The values of band gap, density and mean nearest-neighbour distance shown here for 20 crystals that contain gallium were obtained from calculations with LDA, run in Quantum ESPRESSO. The mean atomic mass is not a result of the calculations, but follows directly from the chemical formula.

| crystal | structure | band gap (eV) | mean atomic mass (u) | density (g/cm³) | mean nearest-neighbour distance (Å) |
|---|---|---|---|---|---|
| GaInPt4 | P-6m2 | 0.00 | 160.81 | 17.388 | 2.595 |
| TiGa3 | I4/mmm | 0.00 | 64.26 | 7.258 | 2.617 |
| La2AlGaO6 | R-3 | 4.26 | 47.05 | 7.129 | 1.999 |
| GaIn3Te4 | I-42m | 0.00 | 115.57 | 6.763 | 2.852 |
| GaCuO2 | R-3m | 1.16 | 41.32 | 6.502 | 1.859 |
| Sc2AlGaIn2N6 | C2 | 2.18 | 41.69 | 6.497 | 2.114 |
| Al2GaIn3N6 | P31m | 0.89 | 46.02 | 6.014 | 1.944 |
| Ga3InSb2As2 | Amm2 | 0.00 | 89.67 | 5.698 | 2.525 |
| ScGa3N4 | P-43m | 2.55 | 38.77 | 5.473 | 1.959 |
| CsGaCuAs2 | P-4m2 | 0.00 | 83.20 | 5.314 | 2.658 |
| ScZnGaO4 | R3m | 2.52 | 34.87 | 5.313 | 1.942 |
| Ga4As3P | P-43m | 0.79 | 66.83 | 5.186 | 2.382 |
| AlGa2InAs4 | I-42m | 0.50 | 72.62 | 5.167 | 2.454 |
| AlGa3PN3 | P3m1 | 0.00 | 38.64 | 5.079 | 1.962 |
| Ga3AlAs4 | R3m | 0.67 | 66.98 | 5.022 | 2.430 |
| Y6AlGaC2 | Fm-3m | 0.00 | 65.42 | 4.978 | 2.587 |
| Ga3P2N | P3m1 | 0.00 | 47.52 | 4.740 | 2.135 |
| GaAl3N4 | P3m1 | 3.53 | 25.84 | 4.100 | 1.889 |
| Al5GaPN5 | P3m1 | 0.00 | 25.47 | 3.664 | 1.928 |
| Al2GaInP4 | Pm | 1.20 | 45.30 | 3.585 | 2.361 |

On the whole, mean nearest-neighbour distance and mean atomic mass rise together in this table: where the mean nearest-neighbour distance is larger, the mean atomic mass is mostly higher too. The tendency does not hold for TiGa3 and AlGa2InAs4. Although the mean nearest-neighbour distance of TiGa3 is larger (2.617 Å compared with 2.454 Å), its mean atomic mass of 64.26 u is lower than the 72.62 u of AlGa2InAs4. The same kind of deviation appears for ScZnGaO4 and GaCuO2. With 1.942 Å, ScZnGaO4 has the larger mean nearest-neighbour distance of the two (against 1.859 Å for GaCuO2), and yet its mean atomic mass of 34.87 u is lower than the value of 41.32 u for GaCuO2.